Calculated defect formation energy, maximum shift of a host atom and density of states near the Fermi level for point defects in crystals that contain tellurium

We calculate the defect formation energy, maximum shift of a host atom and density of states near the Fermi level of 12 point defects in crystals that contain tellurium with rVV10, running the unnamed code, and collect the results in this table.

| crystal | crystal structure | defect | defect formation energy (eV) | max. shift of a host atom (Å) | DOS within 0.4 eV of the Fermi level (states/eV per atom) |
|---|---|---|---|---|---|
| FeTe | P4/nmm | Fe-on-Te antisite, cell of 32 atoms | 2.297 | 0.2 | 0.717 |
| GaAuSb2Te5 | P3m1 | Ga vacancy, cell of 35 atoms | 0.939 | 0.3 | 0.505 |
| WMoTe4 | Pm | W vacancy (site 1 of 2), cell of 23 atoms | 1.374 | 0.8 | 0.502 |
| HfPtTe2Se2 | P3m1 | Pt vacancy, cell of 23 atoms | 2.953 | 0.3 | 0.477 |
| ReMo3Te8 | Pmm2 | Mo-on-Te antisite (site 4 of 4), cell of 24 atoms | 3.894 | 0.2 | 0.473 |
| Mo4Te5Se3 | Pm | Mo-on-Se antisite (site 1 of 3), cell of 24 atoms | 3.545 | 0.3 | 0.410 |
| VWTe2Se2 | P-6m2 | Se interstitial, cell of 25 atoms | 1.857 | 1.3 | 0.409 |
| ReMo3TeS7 | P3m1 | Re-on-Mo antisite (site 1 of 3), cell of 36 atoms | 1.810 | 0.0 | 0.401 |
| Hf2Te3S | C2/m | Hf-on-Te antisite (site 2 of 3), cell of 36 atoms | 3.738 | 0.4 | 0.380 |
| MoTe2 | P2_1/m | C interstitial, cell of 25 atoms | 2.087 | 0.2 | 0.371 |
| Pt5Te2Se8 | P-3m1 | Pt interstitial, cell of 46 atoms | 1.337 | 0.3 | 0.367 |
| WMo3Te6Se2 | – | W-on-Te antisite (site 5 of 6), sheet, cell of 24 atoms | 3.881 | 0.2 | 0.325 |

Across these crystals, the defect formation energy and the maximum shift of a host atom do not relate in any obvious pattern. The defect formation energy ranges from 0.939 eV for the Ga vacancy in GaAuSb2Te5 to 3.894 eV for the Mo-on-Te antisite in ReMo3Te8.